## Computed band gap, ionisation energy and electron affinity for a set of films with (100) faces

For 11 films with (100) faces, the band gap, ionisation energy and electron affinity were calculated with HSE06@PBE, using GPAW 26.7.0. The results are gathered in the table below. The crystal structures were relaxed beforehand with LDA, a different method from the one used for these values.

```
crystal	crystal structure	film	band gap (eV)	ionisation energy (eV)	electron affinity (eV)
GeO2(100)	rutile	8.8 Å	4.152	9.88	5.73
GaIn2P3(100)	Imm2	6.0 Å	1.140	5.64	4.50
GaAlP2(100)	P-4m2	17.3 Å	1.793	5.96	4.16
Cd2SeS(100)	Pmn2_1	8.3 Å	2.632	6.52	3.89
B3PN2(100)	Imm2	6.9 Å	2.580	6.46	3.88
ZnGeN2(100)	Pna2_1	5.4 Å	2.829	6.57	3.74
SiGeN2O(100)	P2_1	4.8 Å	4.356	7.82	3.46
RbGaF4(100)	I-4m2	7.4 Å	7.445	10.50	3.05
ZrO2(100)	Pca2_1	5.2 Å	5.672	8.56	2.88
Li3AlGa2O6(100)	C2/m	12.9 Å	3.901	6.49	2.59
Al2O3(100)	C2/m	5.7 Å	6.245	8.33	2.08
```

If we compare the band gap with the ionisation energy, we see a general tendency for a larger band gap to come with a higher ionisation energy. We should not read too much into this tendency. For Al2O3(100) the band gap is 6.245 eV and for GeO2(100) it is 4.152 eV, so Al2O3(100) has the larger band gap. Its ionisation energy, however, is lower, at 8.33 eV against 9.88 eV. On average, the band gap is 1.838 eV for the 3 crystals that contain phosphorus and 4.654 eV for the rest.